### Calculated band gaps for crystals that contain zinc

This table holds band gaps for 8 crystals that contain zinc. The values come from HSE06@PBE calculations run in GPAW. Structural relaxation was done beforehand, with r2SCAN. Mean atomic masses are listed for reference. They follow from the formula alone.

| crystal | structure | mean atomic mass (u) | band gap (eV) |
|---|---|---|---|
| Zn3TeSe2 | P6_3mc | 80 | 1.4 |
| MgZnCd2Se4 | P1 | 79 | 1.9 |
| ZnF2 | Pbcn | 34 | 6.2 |
| K4ZnBi2 | C222_1 | 91 | 0.9 |
| K4ZnAs2 | C222_1 | 53 | 1.5 |
| ZnGeN2 | Pna2_1 | 42 | 3.3 |
| MgZn3O4 | Pc | 36 | 3.2 |
| MgZnSiGeN4 | P1 | 31 | 4.4 |

The band gap ranges from 0.9 eV for K4ZnBi2 up to 6.2 eV for ZnF2. Crystals with a larger band gap mostly have a lower mean atomic mass. The tendency does not hold for MgZnCd2Se4 and K4ZnAs2. The band gap of MgZnCd2Se4 is larger, at 1.9 eV against 1.5 eV, but its mean atomic mass is higher: 79 u against 53 u.